This table contains 12 crystals that contain silicon together with their formation energy and effective electron mass, each calculated with PBEsol as implemented in ABINIT.

```
crystal            formation energy (eV/atom)  electron mass (mₑ)
ZrSiO4 (P2_12_12)                      -2.946                0.97
Hf2SiSnO8 (I-4m2)                      -2.803                0.56
ZrSi2GeO8 (Cmm2)                       -2.565                0.50
Si3SnO8 (Pmmm)                         -2.354                0.36
SnSiO4 (I4_1md)                        -2.118                0.28
ZnCdSiGeO6 (R3)                        -1.864                0.26
Si2SnCO8 (Immm)                        -1.514                0.37
SiSnS4 (I-4)                           -0.513                0.40
SiC (R3m)                              -0.275                0.34
ZrSiC2 (Cm)                            -0.004                0.61
ZrSiC2 (P6_3mc)                         0.027                0.45
SiSnC2 (P3m1)                           0.407                0.38
```

The formation energy and the effective electron mass show no systematic relation here. Grouping the table by whether the crystals contain zirconium gives a mean effective electron mass of 0.63 mₑ for those 4 crystals and 0.37 mₑ for the others. ZrSiO4 has the largest effective electron mass of all entries, 0.97 mₑ, while ZnCdSiGeO6 has the smallest effective electron mass, 0.26 mₑ.